The table below lists the surface energy, minimum direct gap and electron affinity of 8 films that contain lithium. I calculated all values with PBE in VASP 6.6.1.

| crystal | crystal structure | film | surface energy (J/m²) | minimum direct gap (eV) | electron affinity (eV) |
|---|---|---|---|---|---|
| LiCl(10-10) | wurtzite | 13.6 Å | 0.2 | 5.769 | 1.7 |
| LiInTe2(110) | I-42d | 11.5 Å | 0.3 | 1.653 | 4.0 |
| CsLiBr2(100) | P4/nmm | 15.7 Å | 0.1 | 4.258 | 1.7 |
| Li3Sc2AlAs3I3(10-10) | P31m | 6.0 Å | 0.5 | 0.737 | 4.2 |
| Li2ZnCdP2(11-20) | R3m | 8.4 Å | 0.5 | 1.097 | 3.1 |
| Li3P(11-20) | P6_3/mmc | 8.5 Å | 0.7 | 0.926 | 3.0 |
| NaLiC2(100) | Imm2 | 8.1 Å | 0.2 | 3.628 | 1.0 |
| LiInO2(001) | I4_1/amd | 7.1 Å | 0.8 | 1.414 | 4.4 |

Crystals with a larger minimum direct gap mostly have a lower surface energy. One counterexample is LiInO2(001) compared with Li3Sc2AlAs3I3(10-10). Its minimum direct gap is larger (1.414 eV versus 0.737 eV), while its surface energy is higher (0.8 J/m² versus 0.5 J/m²). In this table LiCl(10-10) has the largest minimum direct gap, 5.769 eV, and Li3Sc2AlAs3I3(10-10) the smallest, 0.737 eV.